The table below lists the minimum optical phonon frequency, elastic constant C12 and density of 7 crystals that contain nitrogen, calculated with PBE in the unnamed plane-wave code.

```
crystal             min. optical phonon at Γ (cm⁻¹)  C12 (GPa)  density (g/cm³)
Mg6Zn2AlN (P4/mmm)                             -157          6             2.44
B2PN (P-4m2)                                    410         36             3.15
Y2ScBN4 (I4/mmm)                               -488         56             4.76
YAl2N3 (P-3m1)                                  133        132             4.86
ScAlIn2N4 (P-42m)                               117        119             5.24
TiTaN2 (R-3m)                                   122        164            10.45
Nb2WCN2 (P3m1)                                  149        221            10.46
```

Looking down the columns, the crystals with the higher elastic constant C12 usually also have the higher density. This does not hold for YAl2N3 and ScAlIn2N4. Although YAl2N3 has a higher elastic constant C12, 132 GPa against 119 GPa, its density of 4.86 g/cm³ is lower than the 5.24 g/cm³ of ScAlIn2N4.

The table lists imaginary phonon frequencies as negative numbers. Any such entry shows that the crystal is not stable in the structure used. Some of these crystals exist only on paper, and calculations like these don't show which of them can actually be made.